### Computed density and band gap for crystals of space group R-3m that contain oxygen

The table lists density and band gap for 11 crystals of space group R-3m that contain oxygen, calculated with r2SCAN in VASP.

```
crystal,density (g/cm³),band gap (eV)
ScAl2GeNO,4.0,0.0
Cu2H3BrO3,4.3,0.0
Y4Ti3SnO14,5.3,3.5
CaPd4O8,5.4,0.0
ScAgO2,5.5,2.5
YAgO2,5.8,2.9
Mo2As2O,5.9,0.0
CuAg7O4,7.1,0.3
HfNb3O8,7.8,0.0
LuAgO2,8.3,2.5
Co4CuPt3O8,10.4,0.0
```

Density is highest for Co4CuPt3O8, at 10.4 g/cm³, and lowest for ScAl2GeNO, at 4.0 g/cm³. Within these crystals, density says little about band gap. Similar density does not mean similar band gap. Y4Ti3SnO14: 5.3 g/cm³, 3.5 eV. CaPd4O8: 5.4 g/cm³, 0.0 eV.